Calculated effective electron mass and minimum direct gap of crystals that contain indium

For 11 crystals that contain indium, the effective electron mass and minimum direct gap were calculated with r2SCAN using GPAW 26.7.0, and the results are collected in the following table. All structures entering these calculations had previously been relaxed with PBEsol. The mean atomic mass given in the table is not a calculated result but follows directly from the chemical formula.

```
crystal     structure  electron mass (mₑ)  minimum direct gap (eV)  mean atomic mass (u)
ScAl2InO6       P-3m1                0.47                    3.800                 30.97
AlGaIn2O6       P-6m2                0.26                    2.811                 42.23
ScAlInN3         P3m1                0.58                    2.733                 38.13
Al2Ga5InN8      I-4m2                0.20                    2.282                 39.34
YGa2InN4        P-42m                0.19                    1.790                 49.90
GaInP2             Cm                0.11                    1.567                 61.62
InCuO2           R-3m                0.51                    1.230                 52.59
Ga3In2N5           C2                0.11                    1.106                 50.88
ScIn2N3          P3m1                0.16                    1.052                 52.77
GaIn3Cu4O8       P2/m                0.49                    0.750                 49.77
In3As2P         I-4m2                0.03                    0.416                 87.55
```

Among all entries, the largest effective electron mass is found for ScAlInN3 and the smallest effective electron mass for In3As2P, with values of 0.58 mₑ and 0.03 mₑ respectively. On the whole, the mean atomic mass runs against the effective electron mass, with crystals of larger effective electron mass mostly showing a lower mean atomic mass. A counterexample is provided by InCuO2, whose effective electron mass of 0.51 mₑ is larger than the 0.20 mₑ of Al2Ga5InN8, while its mean atomic mass of 52.59 u is higher than that of Al2Ga5InN8, which is 39.34 u. Taking the 4 crystals that contain oxygen as one group, their mean effective electron mass comes to 0.43 mₑ, against 0.20 mₑ for all other crystals in the table.